This table gathers 18 films that contain silicon and gives the electron affinity and surface energy of each, as PBE predicts them in GPAW.

```
crystal           crystal structure    film  electron affinity (eV)  surface energy (J/m²)
Mg2SiSnN4(100)                  I-4   9.5 Å                   5.305                  2.771
ZrNbSiB(11-20)                  R3m   3.4 Å                   4.068                  2.076
Ti3Pt3SiGe2(100)              I-4m2   8.4 Å                   4.178                  1.943
TiSiC2(10-10)                P6_3mc   5.5 Å                   2.921                  1.724
SiC(11-20)                    P-6m2   9.3 Å                   4.300                  1.716
SiSnC2(11-20)                P6_3mc   6.7 Å                   4.420                  1.706
ZrSiC2(11-20)                   R3m   6.6 Å                   2.871                  1.344
Si5Ge2C(100)                    I-4  10.5 Å                   4.394                  1.315
SnSiO4(110)                I4_1/amd  11.6 Å                   6.129                  0.935
Si6GeC(010)                      Cm   3.7 Å                   4.356                  0.912
ZnSiP2(110)                   I-42d  17.2 Å                   4.612                  0.820
CdSiN2(11-20)                   R3m   4.8 Å                   4.654                  0.708
Si2GeC(010)                      Cm   3.4 Å                   4.022                  0.696
Mg6SiGeSn(100)                 Imm2   4.6 Å                   3.325                  0.612
Si3GeSnC3(11-20)               P3m1   3.4 Å                   4.067                  0.583
SiSe2(110)                    I-42d  10.0 Å                   4.224                  0.449
ZnAg2SiSe4(100)                 I-4  12.0 Å                   4.543                  0.348
LaNbSi2O8(100)                I-4m2  10.4 Å                   4.526                  0.324
```

The largest electron affinity belongs to SnSiO4(110) (6.129 eV) and the smallest to ZrSiC2(11-20) (2.871 eV). The electron affinity and the surface energy show no clear relation in this table. SiC(11-20) and SiSe2(110) have nearly the same electron affinity, 4.300 eV and 4.224 eV, but clearly different surface energies, 1.716 J/m² and 0.449 J/m².